Crystals of the Cu3Au type: calculated Fermi velocity and density of states near the Fermi level

We used FLEUR MaX-R8.1 with LDA to calculate the Fermi velocity and density of states near the Fermi level of 11 crystals of the Cu3Au type, and the table summarizes what came out. The geometries used here come from earlier relaxations with PBEsol. The column of mean atomic masses is derived from the formulas, not from the calculations.

| crystal | mean Fermi velocity (×10⁵ m/s) | mean atomic mass (u) | DOS within 0.2 eV of the Fermi level (states/eV per atom) |
|---|---|---|---|
| CrAu3 | 4.4 | 160.73 | 0.55 |
| ScIr3 | 4.1 | 155.40 | 1.01 |
| NbRh3 | 5.4 | 100.41 | 0.55 |
| ScIn3 | 6.0 | 97.35 | 0.49 |
| TaCo3 | 2.6 | 89.44 | 1.01 |
| Ni3Sb | 2.7 | 74.46 | 0.87 |
| NbCo3 | 2.7 | 67.43 | 1.00 |
| VZn3 | 3.7 | 61.77 | 0.47 |
| Li3Au | 7.1 | 54.45 | 0.33 |
| Al3Co | 5.5 | 34.97 | 0.38 |
| Mg3Sc | 4.2 | 29.47 | 0.93 |

The Fermi velocity and the density of states near the Fermi level broadly move in opposite directions: a higher Fermi velocity usually comes with a lower density of states near the Fermi level. CrAu3 and VZn3 go against this tendency: with a Fermi velocity of 4.4 ×10⁵ m/s, CrAu3 exceeds VZn3 (3.7 ×10⁵ m/s) in this respect, yet its density of states near the Fermi level, 0.55 states/eV per atom, is higher than that of VZn3, 0.47 states/eV per atom.